**Data for crystals of space group R-3m: calculated formation energy, Poisson's ratio and band gap**

Listed here are 7 crystals of space group R-3m with their formation energy, Poisson's ratio and band gap. These are calculated values, obtained with PBE in the unnamed code, not measurements. The mean atomic mass is given from the formula of each crystal. No calculation of the structure enters it.

<table>
<tr><th>crystal</th><th>formation energy (eV/atom)</th><th>mean atomic mass (u)</th><th>Poisson's ratio</th><th>band gap (eV)</th></tr>
<tr><td>Ga6As</td><td>0.0078</td><td>70.5</td><td>0.2434</td><td>0.00</td></tr>
<tr><td>Sn2SeS3</td><td>-0.3651</td><td>68.8</td><td>0.2346</td><td>0.76</td></tr>
<tr><td>Ta2VB6</td><td>-0.6711</td><td>53.1</td><td>0.2078</td><td>0.00</td></tr>
<tr><td>MgS2</td><td>-0.8476</td><td>29.5</td><td>0.3502</td><td>0.92</td></tr>
<tr><td>Zr3Ta2C5</td><td>-0.8577</td><td>69.6</td><td>0.2065</td><td>0.00</td></tr>
<tr><td>Zr3Hf2N5</td><td>-1.7072</td><td>70.1</td><td>0.2495</td><td>0.00</td></tr>
<tr><td>Mg3ZnSn2O8</td><td>-2.0161</td><td>36.0</td><td>0.3111</td><td>1.24</td></tr>
</table>

The Poisson's ratio ranges from 0.2065 for Zr3Ta2C5 to 0.3502 for MgS2. As a rule, crystals with a larger band gap also have a higher Poisson's ratio, though the tendency is not strict. Sn2SeS3 and Zr3Hf2N5 show an exception. The band gap is larger for Sn2SeS3 (0.76 eV, against 0.00 eV for Zr3Hf2N5), yet the Poisson's ratio of Sn2SeS3 is lower: 0.2346 against 0.2495.